## Computed values of Young's modulus and minimum optical phonon frequency for crystals of three elements

For 12 crystals of three elements, the Young's modulus and minimum optical phonon frequency were calculated with PET-OMAD-S, using UPET. The results are given in the table below. The mean atomic mass is not a result of the calculations, but follows directly from the formula.

```
crystal   structure  mean atomic mass (u)  Young's modulus (GPa)  min. optical phonon at Γ (cm⁻¹)
TaPtSi         Pnma                   135                    188                             72.1
HgZnTe2        P3m1                   130                     42                             24.4
TaW2N3        P-6m2                    98                    380                             82.2
Li2PtSb       F-43m                    83                     74                            121.8
CaPbS2         R-3m                    78                     83                             70.9
Ga3BiN2       I-4m2                    74                     56                             25.3
Al3Cu2Ag       P2/m                    53                    121                             92.4
NbMoSi4        Cmme                    50                    314                            133.6
MgBeSe2        P3m1                    48                     69                             71.1
ScInN2       Pmc2_1                    47                    115                             77.0
YScN2            C2                    40                    316                            149.1
AlHO2        Pmn2_1                    15                    353                            275.7
```

Among these crystals, the Young's modulus of TaW2N3 is the highest, at 380 GPa. That of HgZnTe2 is the lowest, at 42 GPa. In most cases, the crystals with a higher Young's modulus are also those with a higher minimum optical phonon frequency. The tendency does not hold for every pair. For TaPtSi, the Young's modulus is higher than for Li2PtSb (188 GPa and 74 GPa), but the minimum optical phonon frequency is lower (72.1 cm⁻¹ and 121.8 cm⁻¹). The tendency is also not followed by TaW2N3 relative to NbMoSi4. At 380 GPa, the Young's modulus of TaW2N3 is higher than that of NbMoSi4 (314 GPa), whereas the minimum optical phonon frequency of TaW2N3, at 82.2 cm⁻¹, is lower than that of NbMoSi4, at 133.6 cm⁻¹.